Calculations with SevenNet-0 in SevenNet were carried out for 9 crystals of space group P4mm, and the resulting volume per atom, maximum zone-centre phonon frequency without LO shift, formation energy and minimum optical phonon frequency are tabulated below.

```
crystal     volume per atom (Å³)  max. phonon at Γ, no LO shift (cm⁻¹)  formation energy (eV/atom)  min. optical phonon at Γ (cm⁻¹)
MgHfO3                     13.99                                 628.8                      −2.895                               59
SrCaFe2Bi4                 26.97                                 172.7                      −0.157                              −60
Co3Ni3Mo2                  11.79                                 251.7                      −0.129                              129
Mn3Fe3Ni2                  10.82                                 326.5                       0.031                              105
TiAlCoCu                   13.13                                 290.6                      −0.445                              127
MnAl4CoNi4                 11.94                                 325.5                      −0.538                               68
NiRuSiGe                   12.70                                 363.2                      −0.314                              −65
ZrHfIr6B                   14.96                                 427.3                      −0.741                               54
TiAlCoIr                   13.42                                 351.4                      −0.771                              122
```

On the whole, a higher maximum zone-centre phonon frequency without LO shift is accompanied by a lower formation energy, though some exceptions occur. Exceptions do occur. For Mn3Fe3Ni2, a maximum zone-centre phonon frequency without LO shift of 326.5 cm⁻¹ is found together with a formation energy of 0.031 eV/atom, and for SrCaFe2Bi4, a maximum zone-centre phonon frequency without LO shift of 172.7 cm⁻¹ together with a formation energy of −0.157 eV/atom. Thus Mn3Fe3Ni2 has the higher maximum zone-centre phonon frequency without LO shift, but its formation energy is higher. The formation energy ranges from −2.895 eV/atom for MgHfO3 to 0.031 eV/atom for Mn3Fe3Ni2. Each negative frequency in the table is taken to represent an imaginary mode, and it follows that the structure is not stable in this form.